# Films with (001) faces that contain palladium and their calculated surface energy and work function

For 8 films with (001) faces that contain palladium, the table gives the surface energy and work function as obtained from PBEsol calculations carried out with VASP.

```
crystal	crystal structure	film	surface energy (J/m²)	work function (eV)
Mn2AgPdAs2(001)	P-4m2	6.5 Å	0.712	4.22
Pd2Pt3(001)	C2/m	4.4 Å	2.153	5.08
HfPdSi(001)	Pnma	15.1 Å	2.643	3.92
AuPd(001)	P2/m	18.4 Å	1.327	5.41
Pd3Ir2(001)	Immm	6.8 Å	2.128	4.89
CoPdSi2(001)	P2_1	9.2 Å	1.516	4.82
PdSe2(001)	Pa-3	12.4 Å	0.345	4.86
Pd(001)	fcc	5.9 Å	1.934	5.24
```

The highest surface energy in the table belongs to HfPdSi(001) (2.643 J/m²), the lowest to PdSe2(001) (0.345 J/m²). For these crystals, the surface energy and the work function appear to be unrelated.